Table of band gaps for crystals that contain indium

Using FLEUR MaX-R8.1 with revPBE, band gaps were calculated for 7 crystals that contain indium. The table gives the results. Before these calculations, all structures had been relaxed using PBEsol. The mean atomic mass is not a calculated result. It follows directly from the formula.

| crystal | structure | mean atomic mass (u) | band gap (eV) |
|---|---|---|---|
| ScAl2InO6 | P-3m1 | 31 | 3.081 |
| AlInAsP | P3m1 | 62 | 0.958 |
| AlInB2N4 | P3m1 | 27 | 0.957 |
| YSc2InN4 | I-4m2 | 44 | 0.789 |
| GaInN2 | R3m | 53 | 0.289 |
| GaInAs2 | P-4m2 | 84 | 0.000 |
| InSb | zinc blende | 118 | 0.000 |

Mean band gap: 1.665 eV for the 3 crystals that contain aluminium, 0.270 eV for all others. A larger band gap tends to come with a lower mean atomic mass in this set. Compare AlInAsP with YSc2InN4. The band gap of AlInAsP is 0.958 eV, that of YSc2InN4 0.789 eV, and yet the mean atomic mass of AlInAsP (62 u) is higher than that of YSc2InN4 (44 u).